The following table contains calculated values: the elastic constant C44, minimum direct gap and elastic constant C13 of 12 crystals that contain indium, obtained with LDA in CP2K 2026.2.

```
crystal,C44 (GPa),minimum direct gap (eV),C13 (GPa)
Al2InAsP2 (P3m1),35,1.09,41.80
Al2InAs3 (I-4m2),48,1.08,52.57
AlIn2AsP2 (P3m1),31,0.62,40.36
ScAlIn2O6 (P-6m2),85,2.53,124.89
AlIn2AsP2 (I-4m2),46,0.84,56.38
NaInBr4 (P3m1),14,0.19,28.07
Sc2InN3 (P-3m1),107,2.04,111.35
AlGaIn2Sb4 (P-4m2),34,0.15,38.73
InSe (P6_3/mmc),8,0.28,13.10
ScInN2 (P4/mmm),133,0.99,135.68
AlIn3P4 (P-4m2),48,1.04,58.89
In3Br2Cl (P-6m2),14,0.89,27.75
```

On the whole, the crystals with the higher elastic constant C13 are also those with the higher elastic constant C44. Not every pair follows this pattern. For AlIn2AsP2 (P3m1) the elastic constant C13 is 40.36 GPa and for AlGaIn2Sb4 it is 38.73 GPa, so AlIn2AsP2 (P3m1) has the higher elastic constant C13, yet the elastic constant C44 of AlIn2AsP2 (P3m1), 31 GPa, is lower than the 34 GPa of AlGaIn2Sb4.

It should be kept in mind that such calculations do not establish whether every one of these crystals can be made. Some are known only on paper.